The following table contains calculated values of the formation energy, volume per atom and density for 15 crystals of space group P-6m2 that contain nitrogen. The calculations were carried out in VASP 6.6.1 with rev-vdW-DF2. The mean atomic mass is included for reference. It is obtained from the formula, not from the calculations.

```
crystal,formation energy (eV/atom),volume per atom (Å³),mean atomic mass (u),density (g/cm³)
TiBPN,-0.6496,12.1,26,3.55
GaN,-0.2289,13.6,42,5.10
CoBN2,0.0894,10.8,24,3.77
BaInH2N,0.1408,22.0,54,4.04
NiBN2,0.2493,11.3,24,3.59
MgInH2N,0.4743,18.9,31,2.73
InB5P3N3,0.5009,14.1,25,2.98
SiSnN2,0.5088,14.5,44,4.99
GaB5As3N3,0.5512,13.9,33,3.90
Ga3B3P2N4,0.7136,15.3,30,3.25
In3B3PN5,0.8448,14.4,40,4.59
SrSiN2,0.9005,21.0,36,2.84
Ga3B3As2N4,1.0191,16.1,37,3.85
Ga2B2PN3,1.1095,14.6,29,3.34
AlB3PN3,1.3748,13.1,17,2.10
```

A higher mean atomic mass tends to go with a higher density in this table. An exception is found in SrSiN2 and CoBN2: SrSiN2 has the higher mean atomic mass of the two (36 u against 24 u), yet its density is lower than that of CoBN2 (2.84 g/cm³ against 3.77 g/cm³). The lower density of SrSiN2 compared with CoBN2 results from the room taken up by its atoms: the volume per atom is 21.0 Å³ for SrSiN2 against 10.8 Å³ for CoBN2. The mean atomic mass of SrSiN2 is in fact larger, but density is mass per volume, and the difference in volume is the greater effect. Of the crystals listed, GaN has the highest density, at 5.10 g/cm³, and AlB3PN3 the lowest, at 2.10 g/cm³.